Below are distance to the site's neighbours and change in volume per atom of 12 point defects in crystals that contain sulfur. All values were calculated with PBE using the unnamed plane-wave code.

```
crystal      crystal structure                                                                defect  mean distance to neighbours (Å)  change in volume (%)
Cu3TeS3Cl                   Cm  O-doped, +0.5% biaxial strain in the (11-20) plane, cell of 32 atoms                             1.91                 -1.54
CdHgTeS                    R3m                                             P-doped, cell of 28 atoms                             2.51                 -0.62
Zn3Cd3Se2S4               P3m1                                            Cl-doped, cell of 36 atoms                             2.74                  1.90
SnPbTeS                    R3m                                            In-doped, cell of 28 atoms                             3.02                 -2.44
BaS                  rock salt                                                               12.5% N                             3.08                 -3.31
Cr4AlCuS8                F-43m                                            Cd-doped, cell of 28 atoms                             2.62                  2.27
Mg4Te3S                   P3m1                                            As-doped, cell of 32 atoms                             2.61                 -1.48
CdS                     P6_3mc                                                               12.5% B                             2.47                 -2.41
CdHgS2                      Cm                                            Ga-doped, cell of 36 atoms                             2.36                 -0.18
SrLiSbS3                P2_1/c                                            Ni-doped, cell of 24 atoms                             2.33                 -1.90
K2MnS2                    Ibam                                                              12.5% As                             2.46                  1.51
GaCuS2                  Pmn2_1                                                                25% Ge                             2.52                  2.57
```

The distance to the site's neighbours is largest for BaS with 12.5% N at 3.08 Å and smallest for O-doped Cu3TeS3Cl at 1.91 Å. Knowing the distance to the site's neighbours of an entry says little about its change in volume per atom in this table. With distances to the site's neighbours of 2.47 Å and 2.46 Å, CdS with 12.5% B and K2MnS2 with 12.5% As are almost equal in distance to the site's neighbours, while their changes in volume per atom of -2.41 % and 1.51 % differ clearly.